Calculations were carried out with the unnamed code at the r2SCAN level for 6 molybdenum-doped crystals. The gap between filled and empty levels, distance to the site's neighbours and maximum atomic spin moment obtained are listed below.

```
crystal	crystal structure	defect	gap between filled and empty levels (eV)	mean distance to neighbours (Å)	max. spin moment of an atom (μB)
Li2TaNbO6	R3	Mo-doped, cell of 40 atoms	0.00	1.9720	0.48
NbGaO4	P2/c	Mo-doped, cell of 48 atoms	0.61	1.9795	0.56
Mg3Nb6O11	P-3m1	Mo-doped, cell of 40 atoms	0.20	2.1355	0.59
Si	Cmcm	Mo-doped, cell of 36 atoms	0.47	2.4499	1.42
Ge	diamond	Mo-doped, cell of 54 atoms	0.35	2.4935	1.52
Bi2SeO2	I4/mmm	Mo-doped, cell of 25 atoms	0.20	2.1289	1.74
```

The maximum atomic spin moment and the distance to the site's neighbours are found to rise together in most cases. Mo-doped Bi2SeO2 goes against this: its maximum atomic spin moment is larger than that of Mo-doped Si (1.74 μB against 1.42 μB), yet its distance to the site's neighbours is smaller (2.1289 Å against 2.4499 Å). A mean maximum atomic spin moment of 0.54 μB is obtained for the 3 crystals that contain niobium, compared with 1.56 μB for the rest.